# Formation energy, Fermi velocity and shear modulus for crystals of two elements

I calculated the formation energy, Fermi velocity and shear modulus of 16 crystals of two elements with r2SCAN, using VASP, and put the results in the table below.

```
crystal             formation energy (eV/atom)  mean Fermi velocity (×10⁵ m/s)  shear modulus (GPa)
WSe3 (ReO3 type)                          0.22                             5.9                33.26
MnSi2 (P4/mmm)                            0.08                             5.4               108.54
VRu3 (Cu3Au type)                        -0.09                             4.6               145.17
NbC (WC type)                            -0.26                             3.7                94.64
MoB2 (P6/mmm)                            -0.27                             6.7               169.15
PdGe (NiAs type)                         -0.33                             8.9                28.87
ThAl (Cmcm)                              -0.37                             3.7                40.38
CoSi (C2/m)                              -0.41                             2.3               114.84
MoN (WC type)                            -0.44                             6.4               180.79
AlPd3 (Cu3Au type)                       -0.61                             3.7                57.10
YB2 (P6/mmm)                             -0.64                             6.5               157.17
LaIn (CsCl type)                         -0.65                             4.2                22.33
NbS (I4_1md)                             -1.09                             4.7               102.26
ThP (CsCl type)                          -1.30                             5.1                39.51
LuS (rock salt)                          -2.13                             9.6                49.40
LaSe (rock salt)                         -2.27                             7.0                34.28
```

For these entries the formation energy and the shear modulus look unrelated, at least without a clear trend one way or the other. Of all the entries, MoN comes out with the highest shear modulus (180.79 GPa), while the lowest shear modulus belongs to LaIn (22.33 GPa).